Listed below are 11 crystals that contain tellurium with their volume per atom and density, calculated in Quantum ESPRESSO 7.5 at the PBEsol level. The mean atomic mass follows from the chemical formula and is not a result of the calculations.

```
crystal             volume per atom (Å³)  mean atomic mass (u)  density (g/cm³)
Zn6TeS5 (P3m1)                     20.49                  56.7             4.59
MgTe (zinc blende)                 33.38                  76.0             3.78
K5AgTe3 (P-62m)                    42.44                  76.2             2.98
Cd6TeS5 (Cm)                       26.24                  80.2             5.08
Cd6TeSeS4 (P3m1)                   26.85                  84.1             5.20
Cd2HgTeS2 (P3m1)                   27.97                 102.9             6.11
ZnCdTe2 (P-4m2)                    30.97                 108.2             5.80
YAgTe2 (P-42_1m)                   28.19                 113.0             6.66
Zn3CdHg4Te8 (Cm)                   32.09                 133.2             6.89
CdHg3Te2Se2 (Pm)                   31.65                 140.9             7.39
Pb3Te2S (P-3m1)                    30.53                 151.5             8.24
```

The volume per atom is largest for K5AgTe3, at 42.44 Å³, and smallest for Zn6TeS5, at 20.49 Å³. Ordering the crystals by volume per atom gives no recognisable order in the mean atomic mass. A mean volume per atom of 26.42 Å³ is found for the 5 crystals that contain sulfur, compared with 33.12 Å³ for the rest. For ZnCdTe2 and Pb3Te2S, the volume per atom nearly coincides (30.97 Å³, 30.53 Å³), while the mean atomic mass separates them (108.2 u, 151.5 u).